# Results for crystals that contain niobium: density, mean nearest-neighbour distance and effective electron mass

For 8 crystals that contain niobium, the density, mean nearest-neighbour distance and effective electron mass come from calculations with PBE in CP2K. The table collects them. The mean atomic mass is not a result of the calculations. It follows from the formula.

```
crystal,structure,density (g/cm³),mean nearest-neighbour distance (Å),electron mass (mₑ),mean atomic mass (u)
Nb2B2SO7,Cm,4.636,1.608,1.608,29.29
Nb2O5,P2/m,4.440,1.936,0.695,37.97
TaNbAl2O8,Immm,5.971,1.960,0.914,37.98
NbInO4,Cmmm,5.852,2.023,0.582,45.29
TaNbAs2O8,Pm,5.762,1.912,1.839,45.97
Ba4Nb2AlFeO12,Amm2,6.096,2.137,0.686,50.50
TaNb3N4,Pmm2,9.711,2.229,0.482,64.46
ScNbPb2O6,Amm2,7.474,2.055,0.790,64.83
```

The effective electron mass ranges from 0.482 mₑ for TaNb3N4 to 1.839 mₑ for TaNbAs2O8. Crystals with a larger effective electron mass mostly have a smaller mean nearest-neighbour distance. TaNbAl2O8 and Nb2O5 go against this. TaNbAl2O8 has a larger effective electron mass (0.914 mₑ against 0.695 mₑ), yet its mean nearest-neighbour distance is larger (1.960 Å against 1.936 Å).